**Density of states near the Fermi level and Fermi velocity of crystals of the CsCl type**

The table lists density of states near the Fermi level and Fermi velocity for 6 crystals of the CsCl type. All values were calculated with WC in FLEUR. The crystal structures were relaxed beforehand with LDA.

\begin{tabular}{lrr}
\hline
crystal & DOS within 0.2 eV of the Fermi level (states/eV per atom) & mean Fermi velocity (×10⁵ m/s) \\
\hline
AlCu & 0.300 & 8.9 \\
TmZn & 3.562 & 0.9 \\
VRu & 1.481 & 3.3 \\
AlRu & 0.768 & 5.7 \\
AlCo & 0.376 & 3.4 \\
AlRh & 0.257 & 5.8 \\
\hline
\end{tabular}

On the whole, the Fermi velocity drops as the density of states near the Fermi level rises. AlCu and AlRh go against the tendency. The density of states near the Fermi level is higher for AlCu, at 0.300 states/eV per atom against 0.257 states/eV per atom. Its Fermi velocity is still higher, at 8.9 ×10⁵ m/s against 5.8 ×10⁵ m/s.